## Point defects in crystals that contain platinum: maximum shift of a host atom and outward shift of the neighbours

This page gathers maximum shift of a host atom and outward shift of the neighbours for 10 point defects in crystals that contain platinum. None of these numbers are measured. They come from EAM calculations run in LAMMPS 22 Jul 2025.

```
crystal     crystal structure                                                             defect  max. shift of a host atom (Å)  mean outward shift of neighbours (Å)
CoCuPt2                  Pmmm                                       Pt vacancy, cell of 31 atoms                            0.1                                 -0.06
FePt                   P4/mmm                                       Pt vacancy, cell of 31 atoms                            0.1                                 -0.06
FeCo2Ni4Pt              P-4m2                                       Pt vacancy, cell of 31 atoms                            0.1                                 -0.06
Fe2Co2NiPt               P4mm                                       Ni vacancy, cell of 23 atoms                            0.1                                 -0.05
Ag3Pt              Cu3Au type                                       Ag vacancy, cell of 31 atoms                            0.1                                 -0.05
CoNiPt                   P3m1                                       Ni vacancy, cell of 26 atoms                            0.1                                 -0.02
Fe2Co3Pt3               P-4m2  Fe-on-Co antisite (next to 4 Co, 4 Fe and 4 Pt), cell of 32 atoms                            0.0                                  0.00
FeNi3Pt4                P-4m2        Fe-on-Ni antisite (next to 4 Ni and 8 Pt), cell of 32 atoms                            0.0                                  0.00
Au3Pt5                 I4/mmm               Pt vacancy (next to 4 Au and 8 Pt), cell of 31 atoms                            0.0                                  0.01
FeNi6Pt                P4/mmm        Pt-on-Ni antisite (next to 4 Fe and 8 Ni), cell of 32 atoms                            0.0                                  0.03
```

If you compare pairs of crystals, the one with the larger maximum shift of a host atom mostly has the smaller outward shift of the neighbours.